For this exercise we took 6 crystals that contain aluminium and calculated their effective electron mass and minimum direct gap with LDA, using VASP 6.6.1. The results are in the table. We did not relax the structures in this step. They had already been relaxed with r2SCAN.

| crystal | structure | electron mass (mₑ) | minimum direct gap (eV) |
|---|---|---|---|
| InAlN2 | P3m1 | 0.128 | 0.35 |
| ZnAlAsS | R3m | 0.152 | 1.11 |
| La2Y2Al2O9 | P3m1 | 0.668 | 2.06 |
| LaAl2BiO6 | R32 | 0.311 | 2.77 |
| KZr2AlO6 | Amm2 | 0.613 | 3.37 |
| Ba2TaAlO6 | Fm-3m | 0.854 | 3.56 |

As a rule, a larger effective electron mass went along with a larger minimum direct gap in this table. The rule was a tendency, and it had exceptions. The trend breaks for La2Y2Al2O9 and LaAl2BiO6. Although the effective electron mass of La2Y2Al2O9 is larger (0.668 mₑ, compared with 0.311 mₑ for LaAl2BiO6), the minimum direct gap of La2Y2Al2O9 is smaller (2.06 eV, compared with 2.77 eV). Of all the crystals, Ba2TaAlO6 had the largest effective electron mass (0.854 mₑ), while InAlN2 had the smallest (0.128 mₑ).